We report here the volume per atom, density and Debye temperature of 8 crystals that contain indium, each calculated with SevenNet-0 in SevenNet.

| crystal | volume per atom (Å³) | density (g/cm³) | elastic Debye temperature (K) |
|---|---|---|---|
| K2In2TeSO2 (Pmm2) | 27.53 | 3.8 | 138.38 |
| Y3InP3N (P4/mmm) | 21.26 | 4.8 | 356.63 |
| Ga3InAs4 (P-43m) | 25.16 | 5.1 | 239.27 |
| Ga2In2SiO8 (C2/m) | 12.50 | 5.4 | 472.32 |
| GaIn2Cu3Se6 (P-4m2) | 24.46 | 5.5 | 199.01 |
| MgIn2Cd2SiO8 (Cm) | 13.15 | 5.7 | 364.89 |
| In2Ni3Ag (I4mm) | 16.32 | 8.7 | 202.32 |
| InCuAgRh (Pmmm) | 16.22 | 10.0 | 230.27 |

The Debye temperature ranges from 138.38 K for K2In2TeSO2 to 472.32 K for Ga2In2SiO8. Crystals with a higher Debye temperature tend to have a smaller volume per atom. For Y3InP3N and InCuAgRh, the trend does not hold: the Debye temperature is 356.63 K for Y3InP3N and 230.27 K for InCuAgRh, whereas the volume per atom is 21.26 Å³ and 16.22 Å³, respectively, so the volume per atom of Y3InP3N is larger. For GaIn2Cu3Se6 and In2Ni3Ag, the Debye temperature is nearly identical (199.01 K, 202.32 K), while the volume per atom differs clearly (24.46 Å³, 16.32 Å³).